**The band gap, ionisation energy and electron affinity of films that contain lithium**

Below are 13 films that contain lithium with their band gap, ionisation energy and electron affinity. Every value comes from an r2SCAN calculation in VASP 6.6.1. The structures used here come from an earlier relaxation with PBEsol.

| crystal | crystal structure | film | band gap (eV) | ionisation energy (eV) | electron affinity (eV) |
|---|---|---|---|---|---|
| Li2O(311) | – | 14 Å, Li at the surface | 3.1 | 4.4 | 1.2 |
| LiC(010) | Immm | 12.0 Å | 3.1 | 6.5 | 3.4 |
| Li2CdSiO4(100) | C2/m | 9.6 Å | 2.5 | 3.1 | 0.6 |
| Li9CuO5(311) | – | 14 Å, Cu at the surface | 2.2 | 3.4 | 1.1 |
| LiInO2(11-20) | R-3m | 6.4 Å | 2.0 | 5.8 | 3.8 |
| Li2ZrN2(10-11) | P-3m1 | 5.0 Å | 1.8 | 2.8 | 1.0 |
| NaLiS2(010) | C2/m | 11.4 Å | 1.4 | 4.9 | 3.5 |
| LiInTe2(11-20) | P3m1 | 11.3 Å | 1.3 | 5.6 | 4.3 |
| Li9AgO5(311) | – | 14 Å, Ag at the surface | 1.3 | 4.7 | 3.4 |
| Li4NCl(11-20) | R-3m | 3.6 Å | 1.1 | 2.8 | 1.6 |
| LiZn2CuP2(110) | – | 8 Å, Cu at the surface | 1.0 | 4.7 | 3.7 |
| Li3P(10-10) | P6_3/mmc | 14.6 Å | 0.6 | 3.9 | 3.3 |
| Li3LaBi2(10-10) | P-3m1 | 16.2 Å | 0.3 | 3.8 | 3.5 |

LiInTe2(11-20) has the largest electron affinity in the table, 4.3 eV, and Li2CdSiO4(100) has the smallest, at 0.6 eV. In general, the ionisation energy is higher where the electron affinity is larger, though not in every case. The tendency does not hold for LiZn2CuP2(110) and LiC(010). The electron affinity of LiZn2CuP2(110) is larger (3.7 eV against 3.4 eV), but its ionisation energy is lower (4.7 eV against 6.5 eV).